# Point defects in crystals that contain gallium: distance to the site's neighbours and change in volume per atom

Here we look at 15 point defects in crystals that contain gallium. For each one, MACE-MPA-0 calculations in MACE gave the distance to the site's neighbours and change in volume per atom shown in the table.

| crystal | crystal structure | defect | mean distance to neighbours (Å) | change in volume (%) |
|---|---|---|---|---|
| Ga5As4P | I-4 | Sn-doped, cell of 30 atoms | 2.62 | 1.3 |
| GaInAsP | P3m1 | Ge-doped, cell of 36 atoms | 2.53 | 0.2 |
| GaCdSbS | R3m | Pb-doped, cell of 28 atoms | 2.83 | 2.3 |
| GaN | wurtzite | Zn-doped, cell of 36 atoms | 2.04 | 0.4 |
| Al2GaCo3 | P4/mmm | Pb-doped, cell of 24 atoms | 2.59 | 3.6 |
| AlGaCu2O4 | C2/m | Sn-doped, +2.4% biaxial strain in the (10-10) plane, cell of 32 atoms | 2.09 | 2.9 |
| Al3Ga3Sb5P | P3m1 | Zn-doped, cell of 36 atoms | 2.65 | 0.0 |
| Ga2InAs3 | Cm | Si-doped, +0.8% biaxial strain in the (10-10) plane, cell of 24 atoms | 2.46 | −0.4 |
| Ti4Al3Ga | Pmmm | Zr-doped, cell of 32 atoms | 2.89 | 1.2 |
| Ga2Se2S | Imm2 | As-doped, cell of 45 atoms | 2.45 | 0.1 |
| Ga4SiSnO10 | Amm2 | 10% N | 1.95 | 1.0 |
| Hf5Ga3 | P6_3/mcm | 16.7% Ge | 2.95 | −0.4 |
| Ga3InP4 | R3m | 6.25% S | 2.50 | 0.2 |
| Ga2Pt | I4/mmm | Pb-doped, −0.8% biaxial strain in the (001) plane, cell of 24 atoms | 2.74 | 2.7 |
| GaAlP2 | P3m1 | O-doped, cell of 36 atoms | 2.31 | −2.2 |

Start with the extremes: the distance to the site's neighbours is largest for Hf5Ga3 with 16.7% Ge, at 2.95 Å, and smallest for Ga4SiSnO10 with 10% N, at 1.95 Å. There is no clear tendency between distance to the site's neighbours and change in volume per atom among these crystals.